# Density of states near the Fermi level and mean nearest-neighbour distance across crystals that contain germanium

The table below covers 9 crystals that contain germanium and gives the density of states near the Fermi level and mean nearest-neighbour distance of each. HSE06 calculations in the unnamed code supply every value.

| crystal | DOS within 0.2 eV of the Fermi level (states/eV per atom) | mean nearest-neighbour distance (Å) |
|---|---|---|
| Si4GeC3 (P-43m) | 0.06 | 1.9923 |
| CoPtSiGe (Pmc2_1) | 0.11 | 2.3346 |
| NiPdGe2 (P2_1/m) | 0.26 | 2.3903 |
| CoGe2 (fluorite) | 0.37 | 2.4139 |
| Zn2Ge3 (C2/m) | 0.33 | 2.6135 |
| Cd2Ge3 (C2/m) | 0.38 | 2.7363 |
| Al2Ge3 (Fmmm) | 0.37 | 2.7523 |
| Mg2Ge3 (C2/m) | 0.31 | 2.8695 |
| GeSn3 (I-42d) | 0.41 | 2.8882 |

- Si4GeC3 shows the lowest density of states near the Fermi level (0.06 states/eV per atom), while GeSn3 shows the highest (0.41 states/eV per atom).
- As a rule, though not without exceptions, the mean nearest-neighbour distance is larger where the density of states near the Fermi level is higher.
- CoGe2 and Mg2Ge3 run against this tendency: CoGe2 has the higher density of states near the Fermi level (0.37 states/eV per atom against 0.31 states/eV per atom), yet its mean nearest-neighbour distance is smaller (2.4139 Å against 2.8695 Å).